**Elastic constant C13, elastic constant C11 and shear modulus computed for crystals of three elements**

For 12 crystals of three elements, the elastic constant C13, elastic constant C11 and shear modulus given below were obtained from MACE-MPA-0 calculations performed with MACE 0.3.16.

<table>
<tr><th>crystal</th><th>structure</th><th>C13 (GPa)</th><th>C11 (GPa)</th><th>shear modulus (GPa)</th></tr>
<tr><td>MgHg2Te3</td><td>P3m1</td><td>20.6</td><td>58.9</td><td>14</td></tr>
<tr><td>LiInS2</td><td>R-3m</td><td>23.0</td><td>120.9</td><td>34</td></tr>
<tr><td>TiTaW2</td><td>P4mm</td><td>122.2</td><td>359.6</td><td>74</td></tr>
<tr><td>AlGa2As3</td><td>P3m1</td><td>38.7</td><td>127.0</td><td>34</td></tr>
<tr><td>TiTaN2</td><td>P-3m1</td><td>186.3</td><td>565.0</td><td>147</td></tr>
<tr><td>Fe6CoPd5</td><td>P4/mmm</td><td>144.1</td><td>221.2</td><td>70</td></tr>
<tr><td>HfNb3N4</td><td>P-6m2</td><td>239.0</td><td>580.0</td><td>179</td></tr>
<tr><td>Hg2TeSe</td><td>P3m1</td><td>23.5</td><td>57.8</td><td>13</td></tr>
<tr><td>W2MoN3</td><td>P-6m2</td><td>252.6</td><td>734.5</td><td>209</td></tr>
<tr><td>Hf4VC5</td><td>I4/mmm</td><td>121.1</td><td>520.6</td><td>183</td></tr>
<tr><td>Sc3Sb2S</td><td>P-3m1</td><td>52.7</td><td>109.3</td><td>41</td></tr>
<tr><td>FeCoNi6</td><td>P4/mmm</td><td>168.0</td><td>307.1</td><td>106</td></tr>
</table>

In general, a higher elastic constant C11 is accompanied by a higher shear modulus. One departure from the trend involves AlGa2As3 and Sc3Sb2S: AlGa2As3 has the higher elastic constant C11 of the two (127.0 GPa versus 109.3 GPa) but the lower shear modulus (34 GPa versus 41 GPa). The shear modulus ranges from 13 GPa for Hg2TeSe to 209 GPa for W2MoN3. For the 3 crystals that contain nitrogen, the mean shear modulus amounts to 178 GPa. The remaining crystals average 63 GPa.